Entries: 14 crystals of three elements. Columns: minimum direct gaps, as calculated with PW91 in SIESTA 5.4.2. Before these runs, all structures were relaxed using PBE. The mean atomic mass is not a calculated result. It follows from the formula.

```
crystal   structure  minimum direct gap (eV)  mean atomic mass (u)
KAlF4         I-4m2                      6.4                 23.68
ZnP2O6         C2/c                      4.6                 24.81
NbBO4      I4_1/amd                      2.5                 27.95
Si3Ge3N8         Pm                      3.1                 29.59
ZrTi3O8        C222                      2.2                 30.23
MgZnO2           Cm                      2.0                 30.42
Al2InN3      Cmc2_1                      2.3                 35.13
LaAlO3       I4/mcm                      3.7                 42.78
Si4GeSn        Imm2                      0.4                 50.61
ZrHfO4        P-4m2                      4.3                 55.62
Hf3GeO8        Pmmm                      1.2                 61.34
GaAlSb2        P3m1                      0.2                 85.06
K3Au3Sb2       R-3m                      1.2                118.97
Pb2SeS       P4/mmm                      0.4                131.36
```

As a rule, though not without exceptions, a crystal with a higher mean atomic mass has a smaller minimum direct gap. ZrHfO4 and ZrTi3O8 run against this: ZrHfO4 has the higher mean atomic mass (55.62 u against 30.23 u), yet its minimum direct gap is larger, 4.3 eV against 2.2 eV. The minimum direct gap spans 0.2 eV (GaAlSb2) to 6.4 eV (KAlF4).